For 12 crystals of space group Cmmm, the volume per atom and density were calculated at the CHGNet 0.3.0 level using the chgnet package. The results are collected in the following table. The mean atomic mass column is derived from the formula of each crystal, not calculated.

```
crystal    mean atomic mass (u)  volume per atom (Å³)  density (g/cm³)
TiSiO4                       23                  9.28            4.173
TiV3O8                       27                 10.41            4.369
ZrTiO4                       34                 11.97            4.697
CoNi3Si8                     38                 13.11            4.853
TiNbO4                       34                 11.50            4.928
MgCd3S4                      61                 20.32            5.003
TiGeO4                       31                 10.20            5.006
NbAlSe2O2                    52                 15.95            5.375
NbSbO4                       46                 13.90            5.550
SnSiO4                       35                 10.15            5.746
TiTaO4                       49                 11.48            7.059
AlW                         105                 15.71           11.142
```

The largest volume per atom in the table belongs to MgCd3S4, with 20.32 Å³. The smallest belongs to TiSiO4, with 9.28 Å³. A larger volume per atom mostly goes with a higher mean atomic mass in this table.

The trend does not hold for every pair. TiV3O8 has the larger volume per atom (10.41 Å³ against 10.15 Å³), yet its mean atomic mass is lower than that of SnSiO4 (27 u against 35 u). Averaged over the 9 crystals that contain oxygen, the volume per atom is 11.65 Å³, compared with 16.38 Å³ for the remaining crystals.